This table holds calculated values, not measured ones: the energy above the bulk and effective electron mass of 18 single layers that contain sulfur, obtained with rev-vdW-DF2 in VASP 6.6.1.

```
crystal       energy above the bulk (J/m²)  electron mass (mₑ)
In4TeSeS2                            0.236                0.20
In6Se5S                              0.256                0.19
InS                                  0.256                0.24
GaInS3                               0.271                0.31
Ga2TeS                               0.274                0.19
ZnSnS2                               0.282                0.56
Sc2Ge2S5                             0.286                0.26
GeSn2Se3S3                           0.304                0.34
Hf2Se3S                              0.320                0.33
GaSb3Te2SeS3                         0.339                0.21
ZrPtSe2S2                            0.348                0.41
Mo2SeS3                              0.371                0.53
WMoS4                                0.374                0.43
Ge5Sn3Se5S3                          0.467                0.23
Ge5Sn3Se4S4                          0.500                0.22
Sn4SeS3                              0.511                0.20
Ge2Sn2TeS3                           0.512                0.23
Sb4Se3S3                             0.531                0.19
```

The energy above the bulk and the effective electron mass do not appear to be related in any clear way here. I find almost the same energy above the bulk for ZnSnS2 and Sc2Ge2S5, 0.282 J/m² against 0.286 J/m², while the effective electron mass differs clearly: 0.56 mₑ against 0.26 mₑ. The 4 crystals that contain tellurium have a mean effective electron mass of 0.21 mₑ, the others one of 0.32 mₑ.